We ran MACE-MPA-0+D3(BJ) calculations in MACE for 7 crystals that contain rubidium, and the table gives their Debye temperature and Young's modulus.

```json
[
  {"crystal": "RbScHf2O6", "structure": "Amm2", "elastic Debye temperature (K)": 439.43, "Young's modulus (GPa)": 181},
  {"crystal": "Rb2CdSeSO6", "structure": "R-3m", "elastic Debye temperature (K)": 276.74, "Young's modulus (GPa)": 52},
  {"crystal": "Rb2KNaS6", "structure": "Cm", "elastic Debye temperature (K)": 200.64, "Young's modulus (GPa)": 22},
  {"crystal": "CsRb3As4O8", "structure": "Pm", "elastic Debye temperature (K)": 184.98, "Young's modulus (GPa)": 25},
  {"crystal": "RbKS3", "structure": "Cmc2_1", "elastic Debye temperature (K)": 213.89, "Young's modulus (GPa)": 26},
  {"crystal": "RbNaS3", "structure": "Cmc2_1", "elastic Debye temperature (K)": 211.21, "Young's modulus (GPa)": 24},
  {"crystal": "CsRbO2", "structure": "Pmmm", "elastic Debye temperature (K)": 142.42, "Young's modulus (GPa)": 18}
]
```

The Debye temperature and the Young's modulus tend to rise together: a higher Debye temperature usually comes with a higher Young's modulus. Compare Rb2KNaS6 with CsRb3As4O8. With 200.64 K, Rb2KNaS6 has a higher Debye temperature than CsRb3As4O8 (184.98 K), and still its Young's modulus of 22 GPa is lower than that of CsRb3As4O8, which is 25 GPa. The Debye temperature ranges from 142.42 K for CsRbO2 up to 439.43 K for RbScHf2O6.